Calculations with LDA in Quantum ESPRESSO were performed for 6 point defects in crystals that contain chlorine, and the resulting defect formation energy and maximum gap near the Fermi level are collected in the table below.

```
crystal  crystal structure                                                                       defect  defect formation energy (eV)  max. gap near the Fermi level (eV)
Cs2ICl                R-3m                                                 Cs vacancy, cell of 27 atoms                           4.6                               3.987
Na3ClO               Pm-3m                                                 Na vacancy, cell of 34 atoms                           3.0                               2.301
CaClF               P4/nmm  Cl interstitial, +0.75% biaxial strain in the (001) plane, cell of 25 atoms                           2.9                               2.286
Ba2PCl                R-3m                                           P-on-Cl antisite, cell of 28 atoms                           4.5                               0.699
Cu2BrCl              P2_13                                          Br-on-Cl antisite, cell of 32 atoms                           0.2                               0.275
TiBrCl              P4/nmm                                                 Ti vacancy, cell of 23 atoms                          -0.5                               0.254
```

As a rule, the crystals with the higher defect formation energy are also those with the larger maximum gap near the Fermi level. An exception is found in the P-on-Cl antisite in Ba2PCl and the Na vacancy in Na3ClO: the P-on-Cl antisite in Ba2PCl has the higher defect formation energy of the two (4.5 eV against 3.0 eV), yet its maximum gap near the Fermi level is smaller than that of the Na vacancy in Na3ClO (0.699 eV against 2.301 eV). The highest defect formation energy in the table is found for the Cs vacancy in Cs2ICl (4.6 eV), the lowest for the Ti vacancy in TiBrCl (-0.5 eV). Defect energies are for neutral defects, with atoms exchanged with the pure elements.